Crystals that contain zinc: Debye temperature, volume per atom and maximum zone-centre phonon frequency without LO shift

For 15 crystals that contain zinc, the Debye temperature, volume per atom and maximum zone-centre phonon frequency without LO shift were calculated with PET-OMAD-S+D3(BJ), using UPET, and are listed in the table.

| crystal | elastic Debye temperature (K) | volume per atom (Å³) | max. phonon at Γ, no LO shift (cm⁻¹) |
|---|---|---|---|
| ZnSiN2 (R-3m) | 721.25 | 8.33 | 750 |
| ZnSiN2 (P3m1) | 670.43 | 10.26 | 1017 |
| MgZnW2O8 (P2) | 433.71 | 10.76 | 899 |
| Zn6Se5S (Cm) | 279.37 | 21.13 | 313 |
| Zn2SiGeAs4 (I-4) | 334.78 | 21.21 | 392 |
| MgZnHgS3 (P3m1) | 236.82 | 21.59 | 378 |
| Zn2Cd2TeS3 (P3m1) | 220.46 | 23.11 | 335 |
| MgZn5Te3S3 (P3m1) | 257.45 | 23.26 | 374 |
| Zn3TeSe2 (P6_3mc) | 246.30 | 23.42 | 245 |
| ZnCdSe2 (P3m1) | 209.04 | 24.37 | 220 |
| Zn5CdTe3Se3 (P3m1) | 217.47 | 25.15 | 238 |
| Zn3Te2Se (P3m1) | 234.18 | 25.20 | 234 |
| ZnGeSb2 (I-42d) | 228.29 | 27.06 | 231 |
| Zn2Cd2Te3Se (C2) | 189.50 | 28.33 | 218 |
| ZnHg2Te3 (Imm2) | 142.08 | 31.02 | 190 |

Crystals with a higher Debye temperature tend to have a higher maximum zone-centre phonon frequency without LO shift as well. Compare Zn6Se5S with MgZnHgS3: the Debye temperature is 279.37 K for Zn6Se5S and 236.82 K for MgZnHgS3, so Zn6Se5S has the higher Debye temperature. Its maximum zone-centre phonon frequency without LO shift, however, is lower, 313 cm⁻¹ against 378 cm⁻¹. The highest Debye temperature in the table belongs to ZnSiN2 (R-3m), at 721.25 K, and the lowest to ZnHg2Te3, at 142.08 K.